Each row of the table is one of 9 films that contain cadmium, and the columns give its band gap, ionisation energy and electron affinity. The numbers were calculated in SIESTA with PBE+D3(BJ). All crystal structures were first relaxed with PBE, and the calculations were then done on those structures.

```
crystal	crystal structure	film	band gap (eV)	ionisation energy (eV)	electron affinity (eV)
CdSO4(100)	Pmn2_1	13.1 Å	2.7	7.3	4.61
Zn3CdS4(11-20)	P3m1	3.9 Å	3.1	6.1	2.99
Zn4CdTeS4(11-20)	R3m	4.0 Å	2.9	6.0	3.09
Cd5Se2S3(11-20)	R3m	4.3 Å	2.3	5.8	3.55
ZnCd2Se3(100)	I-4m2	4.3 Å	2.2	5.8	3.56
ZnCdTe2(11-20)	P3m1	4.5 Å	2.7	5.5	2.82
BeCdTeSe(11-20)	P3m1	12.5 Å	1.7	5.5	3.78
ZnCd2Te3(100)	I-4m2	6.8 Å	1.7	5.2	3.54
Mg2ZnCdO4(11-20)	R3m	4.7 Å	1.1	5.0	3.88
```

Zn3CdS4(11-20) has the largest band gap in the table, at 3.1 eV. The smallest band gap belongs to Mg2ZnCdO4(11-20), at 1.1 eV. Across the table, a larger band gap tends to go with a higher ionisation energy. Compare ZnCdTe2(11-20) with ZnCd2Se3(100). Although ZnCdTe2(11-20) has the larger band gap (2.7 eV, against 2.2 eV), its ionisation energy of 5.5 eV is lower than the 5.8 eV of ZnCd2Se3(100). On average, the band gap is 2.8 eV for the 4 crystals that contain sulfur, and 1.9 eV for the rest.